Collected below are 16 crystals of two elements and their elastic constant C12, transverse speed of sound and Young's modulus, each value the result of a PET-OMAD-S calculation in UPET 0.3.1.

```
crystal     structure  C12 (GPa)  transverse speed of sound (km/s)  Young's modulus (GPa)
BN           wurtzite        164                            10.140                  813.9
Sb3Se8            R-3         42                             1.578                   39.6
Nb3W             R-3m        154                             1.809                  103.7
NbMo2       CdI2 type        166                             2.758                  202.7
Li13Ge5         P-3m1         15                             3.005                   61.8
Ca2Si    antifluorite         21                             3.377                   58.4
TaC         rock salt        129                             3.267                  400.9
Li2Te    antifluorite         19                             2.093                   38.9
MgSe         wurtzite         48                             1.852                   31.3
Zn3Au      Cu3Au type        112                             1.436                   65.4
WSe3           P6/mmm         34                             2.222                   72.0
LaAg2     cubic Laves         61                             1.277                   40.5
MoO3           P4/nmm        149                             3.972                  165.7
Pd8Mo          I4/mmm        125                             2.441                  193.0
YAl2      cubic Laves         34                             3.737                  134.0
Sb2Se        I4_1/amd         38                             1.912                   61.5
```

As a rule, elastic constant C12 and Young's modulus rise together in this table. The tendency has exceptions, among them MgSe and Li13Ge5. Although the elastic constant C12 of MgSe is higher, at 48 GPa against 15 GPa, its Young's modulus is lower: 31.3 GPa against 61.8 GPa. LaAg2 and WSe3 break the pattern too: LaAg2 has the higher elastic constant C12 of the two (61 GPa against 34 GPa), yet its Young's modulus of 40.5 GPa is lower than the 72.0 GPa of WSe3. The 3 crystals that contain molybdenum have a mean elastic constant C12 of 147 GPa, the others one of 67 GPa.